Calculated quantities: formation energy and density. Set: 9 crystals of space group I4/mmm that contain oxygen. Method: PBE. Program: VASP.

| crystal | formation energy (eV/atom) | density (g/cm³) |
|---|---|---|
| Ga2SeO2 | -0.8946 | 6.0 |
| Na5In3O4 | -0.9181 | 4.1 |
| Ba2PbO4 | -1.9735 | 7.0 |
| Na5Ag3O4 | -0.8462 | 4.2 |
| Na4Ta2NbBiO12 | -2.2028 | 6.0 |
| Ca3Ru2O7 | -1.9415 | 4.8 |
| CrW2MoO12 | -1.8228 | 5.4 |
| Ba2La2CuO6 | -2.5261 | 6.2 |
| CuPt2O3 | 0.1767 | 11.9 |

No clear relation between density and formation energy is seen in this table. The largest value of formation energy is found for CuPt2O3, the smallest for Ba2La2CuO6. The two values are 0.1767 eV/atom and -2.5261 eV/atom.

PBE usually overestimates volumes slightly, so the densities come out slightly low.